**Computed defect formation energy, outward shift of the neighbours and maximum gap near the Fermi level of point defects in crystals that contain silicon**

The following table covers 11 point defects in crystals that contain silicon and gives their defect formation energy, outward shift of the neighbours and maximum gap near the Fermi level as calculated with PBEsol in VASP 6.6.1.

| crystal | crystal structure | defect | defect formation energy (eV) | mean outward shift of neighbours (Å) | max. gap near the Fermi level (eV) |
|---|---|---|---|---|---|
| SiO2 | C222_1 | O vacancy (site 2 of 3), cell of 35 atoms | 0.639 | -0.47 | 5.36 |
| SiC | wurtzite | C-on-Si antisite, cell of 36 atoms | 3.048 | -0.21 | 2.12 |
| Al2SiO5 | P-1 | O vacancy (site 3 of 10), cell of 31 atoms | 6.020 | -0.21 | 4.03 |
| Li2SiO3 | Cmc2_1 | O vacancy (4-fold site), cell of 35 atoms | 5.721 | -0.20 | 3.93 |
| Si5SnC6 | P3m1 | C-on-Si antisite (site 4 of 5), cell of 48 atoms | 4.259 | -0.19 | 0.46 |
| ZnSiO3 | C2/m | O vacancy (site 2 of 3), cell of 29 atoms | 5.145 | -0.16 | 3.21 |
| SiGe2SnO8 | C2 | Si-on-Ge antisite, cell of 24 atoms | -3.486 | -0.12 | 3.02 |
| Si2GeN4 | Pm | N vacancy (site 2 of 8), cell of 27 atoms | 3.663 | -0.11 | 1.17 |
| SiGe5N8 | Pm | Ge vacancy (site 1 of 5), cell of 27 atoms | 9.458 | 0.01 | 1.72 |
| Si2Ge3SnN8 | Imm2 | Sn-on-Si antisite, cell of 28 atoms | 3.836 | 0.17 | 1.97 |
| Si4SnC5 | R3m | Si vacancy (site 4 of 4), cell of 39 atoms | 7.005 | 0.27 | 0.65 |

- A larger outward shift of the neighbours usually goes with a smaller maximum gap near the Fermi level in this set.
- Compare the Sn-on-Si antisite in Si2Ge3SnN8 and the C-on-Si antisite in Si5SnC6. The outward shift of the neighbours of the Sn-on-Si antisite in Si2Ge3SnN8 is larger, 0.17 Å against -0.19 Å, yet its maximum gap near the Fermi level of 1.97 eV is larger than the 0.46 eV of the C-on-Si antisite in Si5SnC6.
- At 5.36 eV, the maximum gap near the Fermi level of the O vacancy in SiO2 is the largest in the set. The C-on-Si antisite in Si5SnC6 has the smallest, 0.46 eV.
- The 5 crystals that contain oxygen have a mean maximum gap near the Fermi level of 3.91 eV, the others 1.35 eV.

All defects are neutral, and their energies refer to atoms exchanged with the pure elements.